**Minimum direct gap and formation energy across a set of crystals that contain aluminium**

Calculated with r2SCAN+D4 in the unnamed code, the minimum direct gap and formation energy of 15 crystals that contain aluminium are collected in the table below. The column of mean atomic mass needs no calculation, since it follows from the formula.

| crystal | structure | minimum direct gap (eV) | mean atomic mass (u) | formation energy (eV/atom) |
|---|---|---|---|---|
| LiAlO2 | R-3m | 7.7 | 16 | -3.0124 |
| NaAlO2 | R-3m | 6.0 | 20 | -2.8226 |
| AlCuO2 | R-3m | 1.5 | 31 | -2.0462 |
| Al4AsP3 | Amm2 | 1.8 | 34 | -0.6991 |
| Al5As2P3 | R3m | 2.7 | 38 | -0.6796 |
| AlAgS2 | P6_3/mmc | 2.2 | 50 | -0.9171 |
| AlGa4InP6 | R3 | 1.7 | 51 | -0.5118 |
| Al4SbAs2P | R3m | 1.3 | 51 | -0.5033 |
| Al2In3P5 | I-4m2 | 1.7 | 55 | -0.4965 |
| Al4SbAs3 | Cm | 1.6 | 57 | -0.4876 |
| Al2Ga3SbAs4 | R3m | 0.5 | 68 | -0.4337 |
| Al5Ga3Sb4As4 | Cm | 0.4 | 71 | -0.1744 |
| AlGa4InAs6 | R3 | 0.9 | 73 | -0.4423 |
| Al2InSb2As | Cm | 1.0 | 81 | -0.3106 |
| Al2In3Sb5 | I-4m2 | 0.8 | 101 | -0.2148 |

Taken over the whole table, a lower formation energy is mostly found together with a larger minimum direct gap. The tendency does not hold for Al5As2P3 and AlCuO2. Of the two, Al5As2P3 has the larger minimum direct gap (2.7 eV against 1.5 eV), while its formation energy is higher: -0.6796 eV/atom against -2.0462 eV/atom. The 3 crystals that contain oxygen have a mean minimum direct gap of 5.1 eV, the others one of 1.4 eV. Of all entries, LiAlO2 shows the largest minimum direct gap and Al5Ga3Sb4As4 the smallest, with 7.7 eV and 0.4 eV respectively.